## Computed density, formation energy and volume per atom in crystals that contain tungsten

Each of the 13 crystals that contain tungsten below was calculated with WC in GPAW, and the table gives the resulting density, formation energy and volume per atom.

| crystal | structure | density (g/cm³) | formation energy (eV/atom) | volume per atom (Å³) |
|---|---|---|---|---|
| GaPt2W | Heusler | 17.317 | 0.00 | 15.43 |
| TiTaW2 | Pmmm | 15.331 | -0.02 | 16.15 |
| TaVW2 | Pmmm | 15.992 | -0.06 | 15.56 |
| TaW2Mo | Pmmm | 16.639 | -0.11 | 16.08 |
| Ta4W5 | P-3m1 | 18.368 | -0.11 | 16.50 |
| WMoGe4 | P4/mmm | 10.534 | -0.13 | 14.98 |
| TiRu2W | P4/mmm | 12.507 | -0.26 | 14.40 |
| TaWSi2Ge2 | Cmmm | 10.638 | -0.27 | 14.73 |
| HfWC2 | P-6m2 | 12.293 | -0.30 | 13.05 |
| WO2 | P4_2/mnm | 10.896 | -1.97 | 10.96 |
| ReW3O12 | I4mm | 7.056 | -2.07 | 13.67 |
| WO3 | ReO3 type | 7.002 | -2.17 | 13.75 |
| Ba2CoWO6 | Fm-3m | 7.830 | -2.37 | 13.01 |

The volume per atom and the formation energy tend to go together. A larger volume per atom usually comes with a higher formation energy. Compare Ta4W5 and GaPt2W: the volume per atom is 16.50 Å³ for Ta4W5 and 15.43 Å³ for GaPt2W, while the formation energy is -0.11 eV/atom and 0.00 eV/atom. So here the larger volume per atom goes with the lower formation energy. With a volume per atom of 13.05 Å³ for HfWC2 and 13.01 Å³ for Ba2CoWO6, the two are close in volume per atom. Their formation energies, -0.30 eV/atom and -2.37 eV/atom, are not.